Calculations with HSEsol, run in VASP, provide the ionisation energy and band gap of the 13 single layers below. The calculations use crystal structures relaxed beforehand with another method, r2SCAN.

| crystal | ionisation energy (eV) | band gap (eV) |
|---|---|---|
| AlClO | 8.900 | 7.450 |
| HfO2 | 9.100 | 6.491 |
| ScCl3 | 9.145 | 5.414 |
| SnO2 | 9.652 | 4.466 |
| ScTeCl | 7.609 | 2.942 |
| WS2 | 6.175 | 2.279 |
| HfS2 | 7.036 | 2.096 |
| WSe2 | 5.601 | 1.983 |
| HfSe2 | 6.183 | 1.334 |
| ZrSe2 | 6.232 | 1.235 |
| HfSnS4 | 7.275 | 1.126 |
| HfSnSe4 | 6.455 | 0.249 |
| SnTe2 | 5.611 | 0.242 |

No crystal here exceeds AlClO in band gap (7.450 eV), and none falls below SnTe2 (0.242 eV). The band gap and the ionisation energy mostly rise together: a larger band gap usually comes with a higher ionisation energy. One exception involves WS2 and HfSnS4. The band gap of WS2 (2.279 eV) exceeds that of HfSnS4 (1.126 eV), while its ionisation energy (6.175 eV) is lower than that of HfSnS4 (7.275 eV). The mean band gap is 6.136 eV for the 3 crystals that contain oxygen and 1.890 eV for all other entries.